With r2SCAN in VASP 6.6.1, the change in volume per atom and distance to the site's neighbours were calculated for 19 point defects in crystals that contain oxygen. The results are listed in the table.

| crystal | crystal structure | defect | change in volume (%) | mean distance to neighbours (Å) |
|---|---|---|---|---|
| Ta2O5 | Cmmm | Au-doped, cell of 28 atoms | -0.1 | 1.98 |
| Ir3RuO8 | Cmmm | In-doped, cell of 24 atoms | 2.4 | 2.10 |
| Fe3O4 | Fd-3m | Cu-doped, cell of 28 atoms | 0.7 | 1.97 |
| Mg2Zn3O5 | Cm | 25% Au | 3.2 | 2.27 |
| Mg3ZnGe2O8 | R-3m | Sb-doped, cell of 28 atoms | 4.0 | 1.99 |
| MgZn2O3 | R3 | 8.33% Cl | 6.1 | 2.48 |
| CaRuO3 | P6_322 | In-doped, cell of 30 atoms | -1.8 | 2.24 |
| Al2O3 | R-3c | Fe-doped, cell of 40 atoms | 1.3 | 2.00 |
| LiInO2 | I4_1/amd | Mn-doped, cell of 32 atoms | 2.3 | 2.19 |
| Ag5Pb2O6 | P-31m | In-doped, cell of 26 atoms | -2.3 | 2.19 |
| Ag3SO4F | P-43m | Cd-doped, cell of 36 atoms | 0.8 | 2.33 |
| YScO3 | R32 | Cl-doped, cell of 30 atoms | 4.0 | 2.64 |
| Sr2ZnCu2S2O2 | I4/mmm | 25% Cl | 4.8 | 2.91 |
| BiFeO3 | R3c | K-doped, cell of 40 atoms | -1.2 | 2.70 |
| ScPO4 | I4_1/amd | Si-doped, cell of 36 atoms | 1.0 | 1.62 |
| CrPO4 | Cmcm | 25% Sn | 4.4 | 1.91 |
| LiTaO3 | R3c | Pb-doped, cell of 40 atoms | 5.9 | 2.51 |
| Ba2HfRuO6 | Fm-3m | 16.7% N | 1.6 | 2.05 |
| PbO2 | Pa-3 | S-doped, cell of 48 atoms | 1.7 | 2.54 |

The change in volume per atom ranges from -2.3 % for In-doped Ag5Pb2O6 to 6.1 % for MgZn2O3 with 8.33% Cl. No clear tendency links the distance to the site's neighbours to the change in volume per atom in these data. For Pb-doped LiTaO3, the distance to the site's neighbours is 2.51 Å, and for S-doped PbO2, 2.54 Å. These are nearly the same. The change in volume per atom values, 5.9 % and 1.7 %, are not. If only the 4 crystals that contain zinc are taken, the mean change in volume per atom is 4.5 %. For the others, the mean is 1.4 %.